Results for crystals of three elements: formation energy and mean nearest-neighbour distance

Calculations with PBEsol in GPAW give the formation energy and mean nearest-neighbour distance of 9 crystals of three elements, collected in the table.

```
crystal    structure  formation energy (eV/atom)  mean nearest-neighbour distance (Å)
TiSiO4          P6_3                     -2.8748                                 1.66
CsBiF6           R-3                     -2.2475                                 2.15
Li4PCl          R-3m                     -0.9668                                 2.45
Zr3Pd4Si2      P-62m                     -0.8858                                 2.56
Hg2PbP2         Cmcm                      0.0775                                 2.57
In2SeS2           Cc                     -0.5479                                 2.57
VWSi4           Cmmm                     -0.4852                                 2.57
Cu5Au3Sn8      P-3m1                     -0.1411                                 2.64
La2In8Co      P4/mmm                     -0.4043                                 3.01
```

A larger mean nearest-neighbour distance mostly goes with a higher formation energy. Compared with Hg2PbP2, La2In8Co has a larger mean nearest-neighbour distance, 3.01 Å against 2.57 Å, and nevertheless a lower formation energy, -0.4043 eV/atom against 0.0775 eV/atom. At the extremes of mean nearest-neighbour distance lie La2In8Co, with 3.01 Å, and TiSiO4, with 1.66 Å.